### Computed values for crystals that contain phosphorus: density of states near the Fermi level, band gap and density

Calculated with r2SCAN in VASP, the density of states near the Fermi level, band gap and density of 8 crystals that contain phosphorus are set out below.

```
crystal     structure  DOS within 0.2 eV of the Fermi level (states/eV per atom)  band gap (eV)  density (g/cm³)
GaIn2As2P5        R3m                                                        0.1            0.0              4.3
TaNb4P5          C2/m                                                        0.6            0.0              7.2
CaP6            Pm-3m                                                        0.4            0.0              2.0
WP          NiAs type                                                        0.4            0.0             12.3
Ta2NbPN2           Pm                                                        0.2            0.0             10.6
GeSnP2          I-42d                                                        0.2            0.0              4.6
NbP         rock salt                                                        0.7            0.0              6.3
MoP         rock salt                                                        1.2            0.0              7.0
```

Within this set of crystals, the density cannot be read off from the density of states near the Fermi level.